Using VASP 6.6.1 and PBEsol, we determined the formation energy, volume per atom and density of 10 crystals of four elements. The table summarizes these results.

```
crystal             formation energy (eV/atom)  volume per atom (Å³)  density (g/cm³)
Na2MnCoO4 (I-4m2)                      -1.3660                  9.66             4.81
SrCaZr2O6 (P4/mmm)                     -3.2952                 13.96             4.83
GaB3SbAs3 (R3m)                         0.1900                 16.83             5.53
Ag2HgSnS4 (Ama2)                       -0.2345                 23.97             5.74
TaNbAl2O8 (Immm)                       -2.9348                 10.33             6.11
Ni3Cu2SbO8 (R-3m)                      -0.9503                 10.30             6.37
Nb3V3GaGe (R3)                         -0.2432                 14.96             7.96
Zr3Hf3AlSn (R-3)                       -0.2782                 20.78             9.54
Ti3Ta2CuRh4 (P4mm)                     -0.4935                 14.68            11.09
MnFe2Pd5Pt4 (Pmmm)                     -0.1755                 14.21            14.40
```

Among these crystals, the formation energy was highest for GaB3SbAs3, with 0.1900 eV/atom, and lowest for SrCaZr2O6, with -3.2952 eV/atom. In general, a larger volume per atom went together with a higher formation energy, although not in every case.

One deviation concerned Zr3Hf3AlSn and MnFe2Pd5Pt4. Although Zr3Hf3AlSn had the larger volume per atom, with 20.78 Å³ against 14.21 Å³, its formation energy (-0.2782 eV/atom) was lower than that of MnFe2Pd5Pt4 (-0.1755 eV/atom). The crystals SrCaZr2O6 and MnFe2Pd5Pt4 had nearly the same volume per atom (13.96 Å³ and 14.21 Å³) but clearly different values of formation energy (-3.2952 eV/atom and -0.1755 eV/atom). Averaged over the 4 crystals that contain oxygen, the formation energy was -2.1366 eV/atom. The remaining crystals averaged -0.2058 eV/atom.